### Crystals of space group Cmmm that contain indium: band gap and mean nearest-neighbour distance

Calculated values of band gap and mean nearest-neighbour distance follow for 9 crystals of space group Cmmm that contain indium. Method: PBEsol. Program: Quantum ESPRESSO. As a rule, PBEsol underestimates band gaps compared with measurement.

```
crystal    band gap (eV)  mean nearest-neighbour distance (Å)
InTl2Br3            1.10                                 3.37
InTl2Cl3            1.31                                 3.24
MgIn3               0.00                                 3.21
InAg                0.00                                 2.84
ScInN2              1.20                                 2.25
Sc5InN6             0.25                                 2.22
Sc2GaInN4           0.62                                 2.19
GaInN2              0.32                                 2.16
AlGaIn2N4           0.70                                 2.09
```

The mean nearest-neighbour distance ranges from 2.09 Å for AlGaIn2N4 to 3.37 Å for InTl2Br3. Knowing the mean nearest-neighbour distance of a crystal in this table does not help predict its band gap. ScInN2 (2.25 Å) and Sc5InN6 (2.22 Å) are close in mean nearest-neighbour distance. Their band gap values, 1.20 eV and 0.25 eV, are well apart.